Here are shear modulus, Poisson's ratio and Debye temperature for 16 crystals that contain oxygen. The calculations used SevenNet-0 and were carried out in SevenNet. These calculations do not show whether each crystal can be made. Some of them exist only on paper.

| crystal | structure | shear modulus (GPa) | Poisson's ratio | elastic Debye temperature (K) |
|---|---|---|---|---|
| Cd3Cu4O7 | Imm2 | 23.93 | 0.38 | 273.19 |
| TiSi2GeN4O2 | P1 | 55.33 | 0.28 | 574.36 |
| Ba3Sn2O7 | I4/mmm | 56.71 | 0.27 | 386.39 |
| ReMoO6 | P4mm | 76.51 | 0.28 | 509.72 |
| CaHgSO | P6_3mc | 28.06 | 0.32 | 266.93 |
| SiSn2PbO8 | P2 | 61.23 | 0.35 | 432.06 |
| Sr3Hf2NbO9 | P-3m1 | 72.61 | 0.30 | 451.91 |
| ZnCd3O4 | P-43m | 23.36 | 0.39 | 261.88 |
| MgZnO2 | P-4m2 | 42.45 | 0.34 | 466.22 |
| HfSi2GeO8 | C2/m | 132.52 | 0.27 | 715.82 |
| TiNb2O6 | P-3m1 | 69.34 | 0.35 | 525.88 |
| BaAlGaH2O3 | P-62c | 31.74 | 0.32 | 376.80 |
| Na2GaCoO4 | P-3m1 | 40.44 | 0.30 | 445.38 |
| Mg4SiGeO8 | P3m1 | 55.48 | 0.28 | 593.24 |
| Mg4ZnNi3O8 | P-6m2 | 36.21 | 0.36 | 435.22 |
| Ba2LaVO6 | C2/m | 26.01 | 0.40 | 281.67 |

- Crystals with a higher shear modulus mostly have a lower Poisson's ratio.
- SiSn2PbO8 and Na2GaCoO4 are one exception to this. The shear modulus of SiSn2PbO8 is higher (61.23 GPa against 40.44 GPa). Its Poisson's ratio is higher (0.35 against 0.30).
- The mean Poisson's ratio is 0.28 for the 3 crystals that contain germanium. For the remaining crystals it is 0.34.